# Crystals of space group Ccce: formation energy and lattice parameter b

Here we compare 11 crystals of space group Ccce. For each, the table gives the formation energy and lattice parameter b. These were calculated with PET-MAD-S 1.6, using UPET.

| crystal | formation energy (eV/atom) | b (Å) |
|---|---|---|
| AuSi4 | 0.385 | 10.4119 |
| AuBi4 | 0.076 | 12.9093 |
| AuSn4 | 0.031 | 12.0053 |
| Cd4Au | −0.049 | 12.9940 |
| PtGe4 | −0.050 | 10.3108 |
| AuPb4 | −0.058 | 12.5059 |
| PdSn4 | −0.148 | 11.6873 |
| IrSn4 | −0.149 | 11.5079 |
| PdPb4 | −0.157 | 12.4035 |
| PtPb4 | −0.175 | 12.5485 |
| PtSn4 | −0.224 | 11.6183 |

For these crystals, the lattice parameter b and the formation energy appear unrelated. The formation energy is highest for AuSi4 (0.385 eV/atom). It is lowest for PtSn4 (−0.224 eV/atom).